### Calculated work function, surface energy, mean nearest-neighbour distance and density of states near the Fermi level of films that contain aluminium

We calculate the work function, surface energy, mean nearest-neighbour distance and density of states near the Fermi level of 8 films that contain aluminium with LDA, using SIESTA, and collect the results in the table below.

```
crystal       crystal structure    film  work function (eV)  surface energy (J/m²)  mean nearest-neighbour distance (Å)  DOS within 0.2 eV of the Fermi level (states/eV per atom)
Al4CuRu(100)               I422   6.0 Å               4.233                    2.1                               2.4787                                                        0.7
AlPt(110)             CsCl type  13.0 Å               4.824                    1.4                               2.5846                                                        0.3
AlNi(110)             CsCl type  12.1 Å               4.801                    2.1                               2.4204                                                        0.4
Al3Ir(11-20)           P6_3/mmc   4.3 Å               4.513                    1.7                               2.4935                                                        0.4
TiAl2(010)                 Cmmm  12.1 Å               4.201                    1.9                               2.6836                                                        0.5
AlCo(110)             CsCl type   3.9 Å               4.707                    2.8                               2.4464                                                        1.5
Al2Ni(001)                 Immm   8.0 Å               4.074                    1.8                               2.5189                                                        0.5
Al2PtRh(110)             P4/mmm   8.8 Å               4.809                    1.6                               2.5130                                                        0.3
```

The table shows a tendency for the surface energy to increase with the density of states near the Fermi level. A comparison of Al2Ni(001) and AlNi(110) runs against this tendency. Al2Ni(001) has the higher density of states near the Fermi level of the two (0.5 states/eV per atom against 0.4 states/eV per atom), while its surface energy (1.8 J/m²) is lower than that of AlNi(110) (2.1 J/m²).